# Table of net spin moments per atom for crystals of three elements

Below are the net spin moments per atom of 14 crystals of three elements. They were calculated, not measured. The method was optB86b-vdW, and the program was VASP 6.6.1. The crystal structures had been relaxed with PBEsol before these calculations. The mean atomic mass is not a result of the calculations. It follows from the formula.

| crystal | net moment per atom (μB) | mean atomic mass (u) |
|---|---|---|
| BaMn2Sn2 (I4/mmm) | 0.0 | 96.93 |
| Mn3NiN (P-4m2) | 0.0 | 47.50 |
| Sc3FeC4 (Immm) | 0.1 | 29.84 |
| Hf3CrN4 (C2/m) | 0.1 | 80.44 |
| Al2Co3Au3 (Fmmm) | 0.3 | 102.71 |
| Ti3Cr2N5 (C2/m) | 0.4 | 31.76 |
| Mn3W3B4 (Amm2) | 0.5 | 75.96 |
| Co2NiCu3 (P-3m1) | 0.5 | 61.20 |
| Ta3Nb3Fe7 (R3m) | 0.6 | 93.27 |
| MnCoGe (P6_3/mmc) | 1.0 | 62.17 |
| MnFePd6 (P4/mmm) | 1.1 | 93.66 |
| Fe2Co3Ni3 (Pmmm) | 1.5 | 58.07 |
| FeCoO2 (P3m1) | 1.7 | 36.69 |
| Fe3Co2Pt (P-3m1) | 2.0 | 80.08 |

Split the table into the 6 crystals that contain iron and the others. The mean net spin moment per atom is 1.2 μB in the first group. It is 0.3 μB in the second. In this table, the mean atomic mass does not follow the net spin moment per atom in any clear way.